Calculated gap between filled and empty levels and maximum shift of a host atom for point defects in crystals that contain niobium

This table collects calculated gap between filled and empty levels and maximum shift of a host atom for 10 point defects in crystals that contain niobium. The method throughout is PBE, and the program is VASP.

| crystal | crystal structure | defect | gap between filled and empty levels (eV) | max. shift of a host atom (Å) |
|---|---|---|---|---|
| TaNbAs2O10 | Pm | O vacancy (site 1 of 10), cell of 27 atoms | 2.1 | 1.65 |
| Y2TaNbO8 | C2 | O vacancy (site 4 of 4), cell of 23 atoms | 0.9 | 0.24 |
| TaNbV2O10 | Pm | V vacancy (4-fold site), cell of 27 atoms | 0.4 | 1.03 |
| Li2TaNbO6 | Amm2 | Nb-on-Li antisite, cell of 30 atoms | 0.3 | 0.28 |
| YNbO4 | P2_1 | O vacancy (site 1 of 4), cell of 23 atoms | 0.2 | 0.36 |
| TaNbP4 | Cm | Nb-on-Ta antisite, cell of 36 atoms | 0.0 | 0.00 |
| LiTaNbAgO6 | C2 | Li interstitial, cell of 31 atoms | 0.0 | 0.18 |
| TaNbP2 | Imm2 | P vacancy (next to 2 Nb and 4 Ta), cell of 35 atoms | 0.0 | 0.05 |
| TaNb5N6 | Pmm2 | N vacancy (site 3 of 4), cell of 23 atoms | 0.0 | 0.02 |
| K2TaNbO6 | Fm-3m | K interstitial, cell of 31 atoms | 0.0 | 0.46 |

- Broadly, the gap between filled and empty levels follows the maximum shift of a host atom: a larger maximum shift of a host atom mostly goes with a larger gap between filled and empty levels.
- Compare the K interstitial in K2TaNbO6 with the O vacancy in Y2TaNbO8: the maximum shift of a host atom of the K interstitial in K2TaNbO6 is larger (0.46 Å against 0.24 Å), while its gap between filled and empty levels is smaller (0.0 eV against 0.9 eV). This runs against the tendency.
- Averaged over the 7 crystals that contain oxygen, the maximum shift of a host atom is 0.60 Å, compared with 0.02 Å for the rest.
- Among these crystals the maximum shift of a host atom is largest for the O vacancy in TaNbAs2O10 and smallest for the Nb-on-Ta antisite in TaNbP4, with values of 1.65 Å and 0.00 Å.